**Mean nearest-neighbour distance, density of states near the Fermi level and work function of films with (010) faces**

Below are the calculated mean nearest-neighbour distance, density of states near the Fermi level and work function of 7 films with (010) faces. The calculations used PBEsol as implemented in Quantum ESPRESSO.

| crystal | crystal structure | film | mean nearest-neighbour distance (Å) | DOS within 0.2 eV of the Fermi level (states/eV per atom) | work function (eV) |
|---|---|---|---|---|---|
| WMoSi3Ge(010) | Amm2 | 4.6 Å | 2.5281 | 0.70 | 4.4 |
| Ta4V(010) | Fmmm | 6.9 Å | 2.7087 | 1.33 | 4.8 |
| HfTi3N2(010) | Amm2 | 10.4 Å | 2.0637 | 0.75 | 3.7 |
| V2C(010) | Pbcn | 11.4 Å | 1.9650 | 0.81 | 3.6 |
| ScVSi2(010) | Pmc2_1 | 15.1 Å | 2.4680 | 0.67 | 3.6 |
| ZrTiN2(010) | C2/m | 9.3 Å | 2.0767 | 0.34 | 2.8 |
| Pd2RhIr(010) | C2/m | 8.1 Å | 2.6023 | 1.62 | 4.9 |

Among these crystals, Ta4V(010) has the largest mean nearest-neighbour distance, 2.7087 Å, and V2C(010) has the smallest, 1.9650 Å. In most pairs of crystals, the one with the larger work function also has the larger mean nearest-neighbour distance. The tendency does not hold for HfTi3N2(010) and ScVSi2(010). Although the work function of HfTi3N2(010) is larger (3.7 eV compared with 3.6 eV), its mean nearest-neighbour distance of 2.0637 Å is smaller than the 2.4680 Å of ScVSi2(010).